Poisson's ratio, longitudinal speed of sound and Debye temperature of crystals of space group C222, calculated values

This entry collects the Poisson's ratio, longitudinal speed of sound and Debye temperature of 6 crystals of space group C222. The values are results of PBEsol calculations performed with the unnamed code. The mean atomic mass is not a result of the calculations. It follows directly from the chemical formula. These calculations leave open whether every crystal listed can be synthesised. Several of them exist only on paper.

| crystal | Poisson's ratio | longitudinal speed of sound (km/s) | elastic Debye temperature (K) | mean atomic mass (u) |
|---|---|---|---|---|
| PdPtSn8 | 0.310 | 3.6 | 217.8 | 125 |
| ZnCd3As8 | 0.296 | 3.6 | 225.8 | 83 |
| AlGa2In3Sb6 | 0.279 | 3.8 | 220.7 | 103 |
| AlGa2In3As6 | 0.277 | 4.5 | 281.4 | 80 |
| AlGa2In3P6 | 0.277 | 5.5 | 357.1 | 58 |
| WMo2Si6 | 0.214 | 7.6 | 638.3 | 60 |

The highest Debye temperature in the table belongs to WMo2Si6 (638.3 K). The lowest is that of PdPtSn8 (217.8 K). As a rule, the Debye temperature and the mean atomic mass move in opposite directions in this table, although individual crystals may depart from this. An exception is found in WMo2Si6 and AlGa2In3P6. The Debye temperature of WMo2Si6 is higher (638.3 K against 357.1 K), but its mean atomic mass, at 60 u, is higher than that of AlGa2In3P6, at 58 u. The series AlGa2In3P6 357.1 K, AlGa2In3As6 281.4 K, AlGa2In3Sb6 220.7 K differs in one element only, taken successively down a group, and the Debye temperature diminishes with each step.